Below are density and lattice parameter a for 6 crystals of space group I4/m that contain oxygen, as obtained from calculations with PET-MAD-S 1.6+D3(BJ) in UPET. Unlike the other columns, the mean atomic mass does not come from the calculations but from the formula.

| crystal | density (g/cm³) | a (Å) | mean atomic mass (u) |
|---|---|---|---|
| HfTiPb2O6 | 9.5 | 5.6482 | 74 |
| Sr2HfTiO6 | 6.5 | 5.6052 | 50 |
| Sr2TiSnO6 | 5.8 | 5.5857 | 44 |
| Sr2ZrTiO6 | 5.3 | 5.6158 | 41 |
| Sr2ScVO6 | 5.1 | 5.5301 | 37 |
| Ca2ScVO6 | 4.0 | 5.3781 | 27 |

HfTiPb2O6 has the largest lattice parameter a, at 5.6482 Å. Ca2ScVO6 has the smallest, at 5.3781 Å. Mean atomic mass and lattice parameter a tend to move together here. Crystals with a higher mean atomic mass mostly show a larger lattice parameter a. The tendency does not hold for Sr2HfTiO6 compared with Sr2ZrTiO6. With mean atomic mass values of 50 u and 41 u, their lattice parameters a are 5.6052 Å and 5.6158 Å, so the lattice parameter a of Sr2HfTiO6 is smaller.